Table of effective hole mass, band gap and effective electron mass for crystals that contain silicon

Here 17 crystals that contain silicon are listed with effective hole mass, band gap and effective electron mass. These values were calculated in VASP 6.6.1 with mBJ. Before these calculations, all structures were relaxed with r2SCAN.

```
crystal                hole mass (mₑ)  band gap (eV)  electron mass (mₑ)
ZrSi5Ge2C4 (R3)                   0.5            1.0                1.25
TaIrSi (half-Heusler)             0.7            1.0                0.27
ZrSiGe2O6 (Pmm2)                  0.7            2.7                0.45
ZrSiC2 (R3m)                      0.8            1.5                0.55
CdAgAuSiS4 (I-4)                  1.1            1.6                0.26
Zn4Si3GeN8 (P-4)                  1.6            3.9                0.33
TiSiC2 (P6_3mc)                   1.7            1.7                0.85
SiSn3O8 (Immm)                    1.7            3.3                0.31
Hf3Si3N8 (R3)                     2.1            3.9                0.96
HfTi2SiO8 (Pmmm)                  2.7            2.5                1.03
HfSi2SnO8 (Cm)                    2.8            4.5                0.51
Al2SiO5 (P-1)                     2.8            7.6                0.45
HfCd4SiO8 (P2/m)                  3.0            3.0                0.34
LuYSi2O7 (C2/c)                   3.2            7.1                2.08
Si2CO6 (C2)                       3.3            8.8                0.60
Mg2SiGeO6 (Cm)                    3.6            5.7                0.51
BaHfSi3O9 (P-6c2)                 3.7            7.3                2.47
```

In most pairs of crystals, the one with the larger effective hole mass also has the larger band gap. The tendency fails for HfTi2SiO8 and Zn4Si3GeN8. The effective hole mass is 2.7 mₑ for HfTi2SiO8 and 1.6 mₑ for Zn4Si3GeN8. The band gap is 2.5 eV for HfTi2SiO8 and 3.9 eV for Zn4Si3GeN8, so that of HfTi2SiO8 is smaller.